**Values of bulk modulus and elastic constant C11 for crystals that contain indium**

Each row of the table is one of 17 crystals that contain indium. The columns hold bulk modulus and elastic constant C11, and these were computed in UPET with PET-OMAD-S.

```
crystal        structure  bulk modulus (GPa)  C11 (GPa)
In4SbAs3            P3m1               49.35      78.86
InTlPt      half-Heusler               87.93     114.30
In4As3P              R3m               55.26      97.25
GaIn4Sb5             R3m               41.99      73.53
Al2InBSb4           P3m1               53.78      83.09
Ta3InC             Pm-3m              201.86     329.08
Ga2In2Sb3P          P3m1               49.10      81.21
In2Bi3Sb           P-6m2               42.86      41.48
Y4InPd4Bi           P4/m               85.51     126.49
Ga3In2Sb5            R3m               44.64      77.82
SrIn2             P6/mmm               27.82      73.16
TaInC2            P6_3mc              147.91     232.07
In2B2Sb3P           P3m1               65.25      93.59
Cs2InAgI6         P4/mmm               20.16      40.42
InCuTeS              R3m               56.17      80.18
InAuPdSb            P3m1               98.26     115.75
ZnInBiTe             R3m               38.08      62.32
```

For most crystals here, the elastic constant C11 and the bulk modulus change in the same direction. A higher elastic constant C11 usually comes with a higher bulk modulus. Al2InBSb4 and InCuTeS go against this tendency. Al2InBSb4 has the higher elastic constant C11 of the two (83.09 GPa and 80.18 GPa), but its bulk modulus of 53.78 GPa is lower than that of InCuTeS, which is 56.17 GPa. Likewise, compare SrIn2 with In2Bi3Sb. The elastic constant C11 is higher for SrIn2, at 73.16 GPa rather than 41.48 GPa. The bulk modulus does not follow this order. It is lower for SrIn2, 27.82 GPa against 42.86 GPa. Ta3InC has the highest elastic constant C11 in the table, 329.08 GPa. At the other end, Cs2InAgI6 has the lowest elastic constant C11, 40.42 GPa.